**Mean nearest-neighbour distance, maximum zone-centre phonon frequency without LO shift and minimum optical phonon frequency of crystals of two elements from calculation**

Calculations with rev-vdW-DF2 in CP2K supplied the mean nearest-neighbour distance, maximum zone-centre phonon frequency without LO shift and minimum optical phonon frequency shown here for 10 crystals of two elements.

```
crystal   structure  mean nearest-neighbour distance (Å)  max. phonon at Γ, no LO shift (cm⁻¹)  min. optical phonon at Γ (cm⁻¹)
TaN         WC type                                 2.22                                   549                            519.3
SiGe3          P3m1                                 2.45                                   382                             47.2
IrSe2     CdI2 type                                 2.51                                   212                            149.7
MoAs         I4_1md                                 2.57                                   279                            119.8
BaO        P6_3/mmc                                 2.65                                   274                             82.4
TaRh3    Cu3Au type                                 2.74                                   228                            121.1
Ir3Pb    Cu3Au type                                 2.87                                   162                             46.9
ZrAg         P4/nmm                                 2.92                                   207                            126.8
YGa3     Cu3Au type                                 3.02                                   194                            -35.5
K3Bi          Fm-3m                                 3.75                                   112                             57.2
```

In general, a larger mean nearest-neighbour distance goes with a lower maximum zone-centre phonon frequency without LO shift in this table. For BaO (mean nearest-neighbour distance 2.65 Å, maximum zone-centre phonon frequency without LO shift 274 cm⁻¹) and IrSe2 (mean nearest-neighbour distance 2.51 Å, maximum zone-centre phonon frequency without LO shift 212 cm⁻¹), the tendency fails: the larger mean nearest-neighbour distance belongs to BaO, yet its maximum zone-centre phonon frequency without LO shift is higher. Values of mean nearest-neighbour distance range from 2.22 Å for TaN up to 3.75 Å for K3Bi. In this table, a negative frequency stands for an imaginary one. Any such value shows the structure to be unstable as given.